The table that follows gathers 7 crystals of space group Pm together with their volume per atom and maximum atomic spin moment. The values are not measured but calculated, with PBEsol as implemented in the unnamed plane-wave code.

| crystal | volume per atom (Å³) | max. spin moment of an atom (μB) |
|---|---|---|
| VGeN2F2 | 11.58 | 0.74 |
| GdY3Sc4O12 | 12.11 | 6.85 |
| Mn3Fe2Ni4Pt3 | 12.15 | 2.98 |
| VSnN2F2 | 12.31 | 0.69 |
| VSiN2F2 | 13.08 | 0.66 |
| Mn3WAs2P2 | 13.39 | 1.93 |
| CoHg3O4 | 15.55 | 1.60 |

- The maximum atomic spin moment ranges from 0.66 μB for VSiN2F2 to 6.85 μB for GdY3Sc4O12.
- I can see no clear relation between volume per atom and maximum atomic spin moment in this table.
- Averaged over the 3 crystals that contain fluorine, the maximum atomic spin moment is 0.70 μB. For the remaining crystals the mean is 3.34 μB.